Density, formation energy and lattice parameter a calculated for crystals of space group P4/nmm that contain arsenic

SevenNet-l3i5 calculations with SevenNet 0.13.0 were performed for 12 crystals of space group P4/nmm that contain arsenic, and the resulting density, formation energy and lattice parameter a are given in the table. The mean atomic mass is not a calculated result but follows directly from the chemical formula.

```
crystal   density (g/cm³)  formation energy (eV/atom)  mean atomic mass (u)   a (Å)
NiRhAs                9.8                       -0.42                  78.8  3.6101
Fe2As                 8.1                       -0.14                  62.2  3.6153
ZrCuSiAs              6.5                       -0.61                  64.4  3.6796
LiFeAs                5.0                       -0.48                  45.9  3.6990
MnFeAs                7.8                       -0.20                  61.9  3.7200
LiCoAs                5.4                       -0.53                  46.9  3.7451
ZrAgSiAs              7.0                       -0.53                  75.5  3.7975
NaFeAs                4.8                       -0.32                  51.3  3.9421
MgCuAs                5.4                       -0.36                  54.3  3.9809
SrNi2As2              6.7                       -0.67                  71.0  4.2593
SrPd2As2              7.3                       -0.79                  90.1  4.4814
SrPt2As2             10.1                       -0.78                 125.5  4.5086
```

With 10.1 g/cm³, the density of SrPt2As2 is the highest in the set. The lowest density, 4.8 g/cm³, is calculated for NaFeAs. A broad positive correlation between density and mean atomic mass is observed, with a higher density mostly going together with a higher mean atomic mass. This tendency is not followed by Fe2As and ZrAgSiAs. Although the density of Fe2As is higher (8.1 g/cm³ against 7.0 g/cm³), its mean atomic mass of 62.2 u is lower than the 75.5 u of ZrAgSiAs. ZrAgSiAs is found to be less dense than Fe2As, although its atoms are heavier. This is explained by the larger volume per atom of ZrAgSiAs, 18.0 Å³ against 12.8 Å³. A similar exception is presented by MnFeAs and SrNi2As2. For MnFeAs, a higher density was calculated (7.8 g/cm³, compared with 6.7 g/cm³ for SrNi2As2), but the mean atomic mass obtained for MnFeAs (61.9 u) is lower than that of SrNi2As2, which amounts to 71.0 u. More room per atom (17.6 Å³ against 13.2 Å³) explains why SrNi2As2 is less dense than MnFeAs, in spite of the heavier atoms of SrNi2As2. For the series SrNi2As2 6.7 g/cm³, SrPd2As2 7.3 g/cm³, SrPt2As2 10.1 g/cm³, obtained by moving one element down its group, each step is accompanied by an increase in density.